# Surface energy and density of states near the Fermi level, calculated for films with (010) faces

Below are 14 films with (010) faces with their surface energy and density of states near the Fermi level. All values were calculated with PBE using Quantum ESPRESSO.

| crystal | crystal structure | film | surface energy (J/m²) | DOS within 0.2 eV of the Fermi level (states/eV per atom) |
|---|---|---|---|---|
| TiWO4(010) | Cmmm | 13.9 Å | 0.690 | 0.683 |
| Hf3CN2(010) | Immm | 4.6 Å | 1.680 | 0.398 |
| Cs2ZrAsP(010) | Immm | 5.3 Å | 0.199 | 0.955 |
| Al2Mo(010) | Cmmm | 18.2 Å | 1.853 | 0.827 |
| WMoC(010) | P2_12_12 | 10.5 Å | 3.305 | 0.703 |
| HfTiGe2(010) | Amm2 | 5.8 Å | 1.560 | 0.812 |
| TiPtGe2(010) | Pmc2_1 | 12.9 Å | 1.262 | 0.765 |
| Ca2AgSi(010) | Amm2 | 3.9 Å | 0.650 | 0.711 |
| CuSe2(010) | Pnnm | 9.3 Å | 0.127 | 0.525 |
| NbWMoC3(010) | Amm2 | 8.9 Å | 3.029 | 0.555 |
| CoNiSiGe(010) | Pmn2_1 | 10.7 Å | 2.046 | 0.794 |
| YNi(010) | Pnma | 10.3 Å | 1.271 | 0.723 |
| Hf3WO8(010) | Cmmm | 3.5 Å | 1.133 | 0.212 |
| ZrSi(010) | Pnma | 3.8 Å | 1.868 | 0.618 |

Of all the entries, Cs2ZrAsP(010) has the highest density of states near the Fermi level, at 0.955 states/eV per atom. The lowest density of states near the Fermi level, 0.212 states/eV per atom, is found for Hf3WO8(010). The data show no evident relation between the surface energy and the density of states near the Fermi level. Of the entries, 3 contain hafnium. Their mean density of states near the Fermi level is 0.474 states/eV per atom, compared with 0.714 states/eV per atom for the others.